The table below lists the mean nearest-neighbour distance and maximum zone-centre phonon frequency without LO shift of 10 crystals that contain cobalt, all calculated with SevenNet-0 in SevenNet.

```
crystal               mean nearest-neighbour distance (Å)  max. phonon at Γ, no LO shift (cm⁻¹)
Fe2Co3Au3 (P-4m2)                                    2.60                                 203.8
MnFe2Co2Ni7 (Amm2)                                   2.45                                 286.4
CoRh (C2/m)                                          2.50                                 264.9
ZnCo2Ge (Heusler)                                    2.49                                 207.0
MgCoNi2C (P4/mmm)                                    2.05                                 462.0
Fe7CoPt8 (Cmmm)                                      2.65                                 190.9
Co3RuSiGe (Pm)                                       2.36                                 396.2
Co3Pd3Si2Ge (P-6)                                    2.38                                 340.4
Al2CoRu (Heusler)                                    2.54                                 309.4
Mn3Al6CoCu2 (P4/mmm)                                 2.55                                 358.7
```

Crystals with a larger mean nearest-neighbour distance tend to have a lower maximum zone-centre phonon frequency without LO shift. One pair that goes against it is Mn3Al6CoCu2 and MnFe2Co2Ni7. Although Mn3Al6CoCu2 has the larger mean nearest-neighbour distance, 2.55 Å compared with 2.45 Å, its maximum zone-centre phonon frequency without LO shift of 358.7 cm⁻¹ is higher than the 286.4 cm⁻¹ of MnFe2Co2Ni7. Comparing Al2CoRu with ZnCo2Ge gives one more exception. The larger mean nearest-neighbour distance belongs to Al2CoRu, at 2.54 Å against 2.49 Å, but its maximum zone-centre phonon frequency without LO shift of 309.4 cm⁻¹ is still higher than the 207.0 cm⁻¹ of ZnCo2Ge. MgCoNi2C has the smallest mean nearest-neighbour distance in the set, 2.05 Å, while that of Fe7CoPt8 is the largest, at 2.65 Å.